**Comparing band gaps across crystals of space group F-43m that contain chlorine**

I calculated the band gaps of 8 crystals of space group F-43m that contain chlorine with PBE. The program used was GPAW 26.7.0. The results are collected in the table. The mean atomic mass column was not calculated. It comes from the formula of each crystal.

```
crystal,mean atomic mass (u),band gap (eV)
CsClO4,39,5.3
RbClO4,31,5.2
KClO4,23,5.1
CsKLiLaCl6,53,4.6
CsRbZrCl6,58,3.7
CsRbSnCl6,61,2.6
CsKSnCl6,56,2.6
CsKTaCl6,63,0.0
```

In most cases, a larger band gap goes with a lower mean atomic mass. One exception can be seen when CsClO4 is compared with KClO4. CsClO4 has the larger band gap, 5.3 eV against 5.1 eV. But its mean atomic mass is higher, 39 u against 23 u. A mean band gap of 5.2 eV is found for the 3 crystals that contain oxygen. The remaining crystals give a mean of 2.7 eV. The table spans values of the band gap from 0.0 eV to 5.3 eV. The top value is found for CsClO4. The bottom value is found for CsKTaCl6.

PBE tends to give band gaps below the measured values.